Computed density and volume per atom for a set of crystals of two elements

The following table gives 17 crystals of two elements together with their density and volume per atom, as obtained from PBE+D3(BJ) calculations run in the unnamed code. Do not mistake the mean atomic mass for a computed property, because it comes straight from the formula of each crystal.

| crystal | structure | density (g/cm³) | mean atomic mass (u) | volume per atom (Å³) |
|---|---|---|---|---|
| SiO2 | I-42d | 2.27 | 20.03 | 14.66 |
| TiSe2 | CdI2 type | 5.55 | 68.60 | 20.53 |
| AuBi | P4/mmm | 14.56 | 202.97 | 23.15 |
| TiS2 | CdI2 type | 3.45 | 37.33 | 17.99 |
| VS2 | R-3m | 3.86 | 38.35 | 16.48 |
| PF5 | I4/m | 2.66 | 20.99 | 13.13 |
| In2O3 | Fdd2 | 7.38 | 55.53 | 12.49 |
| ZrTe2 | Cmce | 6.50 | 115.47 | 29.49 |
| Na3Sb | P6_3/mmc | 2.84 | 47.68 | 27.87 |
| Te3O4 | Pmmm | 4.90 | 63.83 | 21.64 |
| TlBi | P4/mmm | 11.24 | 206.68 | 30.54 |
| BiI | zinc blende | 5.43 | 167.94 | 51.38 |
| Se2S | C2 | 4.40 | 63.33 | 23.88 |
| CrO3 | Ama2 | 2.82 | 25.00 | 14.72 |
| BiBr3 | P2_1/c | 5.22 | 112.17 | 35.66 |
| As2Te3 | C2/m | 6.44 | 106.53 | 27.45 |
| BP | Fmm2 | 2.18 | 20.89 | 15.90 |

Of all the crystals in the table, BiI has the largest volume per atom, at 51.38 Å³, and In2O3 the smallest volume per atom, at 12.49 Å³. If you sort the table by mean atomic mass, you will find that a higher mean atomic mass generally means a larger volume per atom. TiSe2 and Na3Sb are an example that does not fit. Although the mean atomic mass of TiSe2 is higher (68.60 u, versus 47.68 u for Na3Sb), its volume per atom is smaller (20.53 Å³, versus 27.87 Å³). The 4 crystals that contain bismuth have a mean volume per atom of 35.18 Å³, while the rest average 19.71 Å³.